## Table of formation energy, effective hole mass and band gap for crystals that contain lead

For 8 crystals that contain lead, the formation energy, effective hole mass and band gap were calculated with rev-vdW-DF2 in VASP 6.6.1 and are given in the table.

| crystal | structure | formation energy (eV/atom) | hole mass (mₑ) | band gap (eV) |
|---|---|---|---|---|
| Ag2PbSbI | P3m1 | -0.116 | 0.279 | 0.4 |
| BePb4Se4S | I4mm | -0.449 | 0.388 | 0.5 |
| PbPTe3 | R-3 | -0.058 | 0.243 | 0.5 |
| MgPb5Se2S4 | Amm2 | -0.648 | 0.343 | 0.7 |
| GeSnPb2S4 | Pm | -0.563 | 0.577 | 0.7 |
| TaPb2BiO6 | Pmm2 | -1.852 | 1.415 | 1.3 |
| TaAlPb2O6 | P4/mmm | -2.426 | 0.492 | 1.5 |
| SnPb3Br8 | P-6m2 | -1.002 | 1.745 | 2.3 |

The band gap mostly increases along with the effective hole mass. This does not hold for Ag2PbSbI and PbPTe3. The effective hole mass of Ag2PbSbI is larger, 0.279 mₑ against 0.243 mₑ, while its band gap is smaller, 0.4 eV against 0.5 eV. The largest effective hole mass in the table is found for SnPb3Br8 (1.745 mₑ), the smallest for PbPTe3 (0.243 mₑ).